Calculations with WC in GPAW gave the bulk modulus and lattice parameter a of 6 crystals of the Cu3Au type, which are collected in the table below. The column of mean atomic mass followed from the formula alone and was not part of the calculated results.

```
crystal,bulk modulus (GPa),a (Å),mean atomic mass (u)
VZn3,133.9,3.77,61.8
Ti3Sn,123.6,4.11,65.6
ZrZn3,108.9,4.01,71.8
NbZn3,139.4,3.88,72.3
CaBi3,51.1,4.92,166.8
LaBi3,59.7,4.94,191.5
```

- A smaller lattice parameter a was usually found in the crystals whose bulk modulus was higher.
- Compared with ZrZn3, Ti3Sn had a higher bulk modulus, 123.6 GPa against 108.9 GPa, and yet a larger lattice parameter a, 4.11 Å against 4.01 Å, contrary to the tendency.
- Averaged over the 3 crystals that contain zinc, the bulk modulus was 127.4 GPa, and over the remaining ones 78.1 GPa.